The table below lists the work function, density of states near the Fermi level and net spin moment per atom I have calculated so far for 9 films with (110) faces, using LDA in VASP 6.6.1. Before these calculations, the structures had been relaxed with PBEsol.

```
crystal       crystal structure    film  work function (eV)  DOS within 0.2 eV of the Fermi level (states/eV per atom)  net moment per atom (μB)
FeNi2Pt(110)               Pmmm   6.3 Å                5.52                                                      1.145                      1.16
Fe2NiPt(110)               Pmmm   8.5 Å                5.39                                                      0.996                      1.62
FeRh(110)             CsCl type   8.4 Å                5.19                                                      1.124                      2.05
Fe3Si(110)                Fm-3m   5.9 Å                5.12                                                      1.028                      1.40
FeNi(110)                P4/mmm  10.5 Å                4.98                                                      1.010                      1.61
MnRh2Sn(110)            Heusler   8.8 Å                4.87                                                      0.617                      1.08
TaMn2Al(110)            Heusler   4.2 Å                4.72                                                      0.887                      0.72
AlFe(110)             CsCl type   4.0 Å                4.61                                                      1.085                      0.92
TiFe2Sn(110)            Heusler   4.2 Å                4.31                                                      1.204                      0.38
```

FeNi2Pt(110) comes out with the largest work function in the table, 5.52 eV, while the smallest work function, 4.31 eV, belongs to TiFe2Sn(110). On the whole, a larger net spin moment per atom is mostly found in the crystals whose work function is larger. The trend fails for FeNi2Pt(110) and FeRh(110). FeNi2Pt(110) leads in work function, 5.52 eV to 5.19 eV, and yet its net spin moment per atom of 1.16 μB is smaller than the 2.05 μB of FeRh(110). Among the crystals that contain nickel, 3 in all, the work function averages 5.30 eV, against 4.80 eV for the others.